**Computed surface energy and mean nearest-neighbour distance for films with (10-10) faces**

Using UPET 0.3.1 with PET-MAD-S 1.6, the surface energy and mean nearest-neighbour distance were calculated for 16 films with (10-10) faces, and the results are collected below.

```
crystal            crystal structure    film  surface energy (J/m²)  mean nearest-neighbour distance (Å)
TaN(10-10)                     P-62m   7.5 Å                    2.9                               2.0899
VWN2(10-10)                    P-3m1   7.3 Å                    2.4                               2.0374
NbC(10-10)                  P6_3/mmc   6.4 Å                    2.3                               2.1123
TiMoN2(10-10)                  P-3m1   4.9 Å                    1.9                               2.0427
TiPdGe(10-10)                  P-62m   3.8 Å                    1.8                               2.5516
InN(10-10)                  wurtzite  12.4 Å                    1.4                               2.1089
Sc2In(10-10)                P6_3/mmc   8.6 Å                    1.4                               2.9515
Pt(10-10)                        hcp   7.2 Å                    1.4                               2.7395
La2CdPd4Pb(10-10)              P-3m1   4.0 Å                    1.3                               2.7054
WN(10-10)                   wurtzite   7.5 Å                    1.3                               1.9586
AlAs(10-10)                 wurtzite  13.9 Å                    0.8                               2.4254
PdBi(10-10)                NiAs type   7.4 Å                    0.7                               2.7858
PtAs(10-10)                NiAs type  10.1 Å                    0.7                               2.5715
InTl(10-10)                     R-3m   7.0 Å                    0.3                               3.2999
CdTe(10-10)                 wurtzite  16.2 Å                    0.2                               2.7988
RbZnBr3(10-10)              P6_3/mmc   6.4 Å                    0.1                               2.7715
```

The table shows mean nearest-neighbour distance and surface energy moving in opposite directions: where the mean nearest-neighbour distance is larger, the surface energy is mostly lower. The tendency does not hold for Sc2In(10-10) compared with PtAs(10-10). Although the mean nearest-neighbour distance of Sc2In(10-10) is larger, 2.9515 Å as opposed to 2.5715 Å, its surface energy of 1.4 J/m² is higher than the 0.7 J/m² of PtAs(10-10).

The comparison of NbC(10-10) with WN(10-10) yields a further exception. Of the two, NbC(10-10) has the larger mean nearest-neighbour distance, 2.1123 Å as opposed to 1.9586 Å. Its surface energy, however, is higher: 2.3 J/m² for NbC(10-10) against 1.3 J/m² for WN(10-10). Among the crystals listed, TaN(10-10) has the highest surface energy (2.9 J/m²) and RbZnBr3(10-10) the lowest (0.1 J/m²).